**Computed change in volume per atom and distance to the site's neighbours for a set of point defects in crystals that contain sulfur**

The following table reports calculated change in volume per atom and distance to the site's neighbours for 9 point defects in crystals that contain sulfur. The calculations were made with rVV10, and the unnamed code was used throughout.

\begin{tabular}{lrrrr}
\hline
crystal & crystal structure & defect & change in volume (\%) & mean distance to neighbours (Å) \\
\hline
As2S3 & C2/m & 25\% Sn & 3.104 & 2.640 \\
Sb2AsS2 & C2/m & I-doped, cell of 30 atoms & 2.831 & 2.996 \\
GaS & P6\_3/mmc & Sb-doped, cell of 32 atoms & 2.467 & 2.650 \\
HfS3 & P2\_1/m & Sb-doped, cell of 32 atoms & 2.086 & 2.913 \\
MoS2 & P6\_3/mmc & Na-doped, cell of 54 atoms & 1.050 & 2.607 \\
W3MoS8 & P-6m2 & As-doped, cell of 36 atoms & 0.338 & 2.575 \\
ZrPtTeS3 & P3m1 & V-doped, cell of 24 atoms & -0.397 & 2.574 \\
Ge4TeSe2S & Pm & Al-doped, cell of 32 atoms & -0.892 & 2.304 \\
ZrS2 & CdI2 type & C-doped, cell of 27 atoms & -1.763 & 2.192 \\
\hline
\end{tabular}

The distance to the site's neighbours ranges from 2.192 Å for C-doped ZrS2 to 2.996 Å for I-doped Sb2AsS2. In general, a larger change in volume per atom is accompanied by a larger distance to the site's neighbours, though the relation is not strict. The tendency does not hold for As2S3 with 25% Sn and Sb-doped HfS3. With a change in volume per atom of 3.104 %, As2S3 with 25% Sn lies above Sb-doped HfS3 at 2.086 %, yet the distance to the site's neighbours of As2S3 with 25% Sn is smaller, with 2.640 Å against 2.913 Å.